The table lists 8 point defects in crystals that contain oxygen with their gap between filled and empty levels, outward shift of the neighbours and defect formation energy. I calculated all values with r2SCAN in the unnamed plane-wave code.

```
crystal,crystal structure,defect,gap between filled and empty levels (eV),mean outward shift of neighbours (Å),defect formation energy (eV)
LaYGeO5,Pc,"Ge vacancy (site 1 of 2), cell of 31 atoms",0.93,0.3,9.638
MgZn2O3,P6_3mc,"Zn vacancy (site 1 of 2), cell of 47 atoms",0.00,0.2,6.169
SrSb2O6,P-31m,"Sb vacancy, cell of 26 atoms",0.85,0.2,13.314
SrTiO3,I4/mcm,"Sr vacancy, cell of 39 atoms",0.00,0.1,9.612
Zr2HfSiO8,Cmmm,"Zr-on-Hf antisite, cell of 48 atoms",3.06,0.0,0.204
Sr2GaSbO6,I4/m,"O vacancy (4-fold site), cell of 39 atoms",1.93,0.0,3.933
CsAgO,I4/mmm,"O vacancy, cell of 35 atoms",1.57,0.0,2.896
ScZn3AlO6,R3m,"Al-on-Zn antisite (site 2 of 3), cell of 33 atoms",0.00,-0.2,-1.990
```

In this table, the defect formation energy and the gap between filled and empty levels show no clear relation. Neutral defects only. The energies assume atoms are exchanged with the pure elements.